Table: Young's modulus, formation energy and bulk modulus of crystals of space group Cmmm

Below: Young's modulus, formation energy and bulk modulus for 11 crystals of space group Cmmm, as calculated with MACE-MPA-0 in MACE.

```
crystal,Young's modulus (GPa),formation energy (eV/atom),bulk modulus (GPa)
TiTa5C6,547.85,-0.7164,359
NbW5,345.64,-0.0365,334
HfSi2SnO8,327.09,-2.6386,233
Zr3VN4,286.50,-1.4987,213
MnCo2Ni5,252.47,-0.0091,189
Ba3Zr2HfO9,223.59,-3.4291,153
HfCr3N4,208.43,-0.7485,209
Sr3HfTa2O9,193.06,-3.1682,168
Al4CoIr,185.58,-0.5548,143
Fe3Co2NiSn6,153.80,-0.0763,116
GeSnS2O2,92.77,-0.7886,79
```

TiTa5C6 came out with the highest Young's modulus (547.85 GPa), while GeSnS2O2 had the lowest Young's modulus (92.77 GPa). The table showed a tendency for the bulk modulus to be higher in crystals whose Young's modulus was higher. MnCo2Ni5 and HfCr3N4 were one exception. Although MnCo2Ni5 had the higher Young's modulus (252.47 GPa, against 208.43 GPa for HfCr3N4), its bulk modulus of 189 GPa was lower than the 209 GPa of HfCr3N4.